Calculated values of the net spin moments per atom are reported for 17 crystals of space group C2/m. FLEUR was used throughout, with LDA as the method. The crystal structures had been relaxed beforehand with PBE. No calculation is involved in the mean atomic mass, which is fixed by the formula of each compound.

```
crystal      net moment per atom (μB)  mean atomic mass (u)
MnCoNi6                           1.0                    58
CaMnO2                            0.0                    32
CrGa4                             0.0                    66
MnCo                              1.6                    57
Mn3CrTe4                          0.1                    91
Co2Ru                             0.7                    73
Sr2RuSnO6                         0.2                    49
TiWSn6                            0.0                   118
Co2Pd                             1.3                    75
Co3Ru                             0.7                    69
Sr2HfRuO6                         0.2                    55
FeCo3                             1.8                    58
Mn2Al6Cu3Re                       0.4                    54
Fe2Pt                             1.9                   102
Co2NiPdPt2                        0.9                   112
HfV3O8                            0.2                    38
Mn3NiTe4                          0.5                    92
```

The 7 crystals that contain cobalt have a mean net spin moment per atom of 1.1 μB, compared with 0.3 μB for the others. No clear relation between the net spin moment per atom and the mean atomic mass is apparent in this table.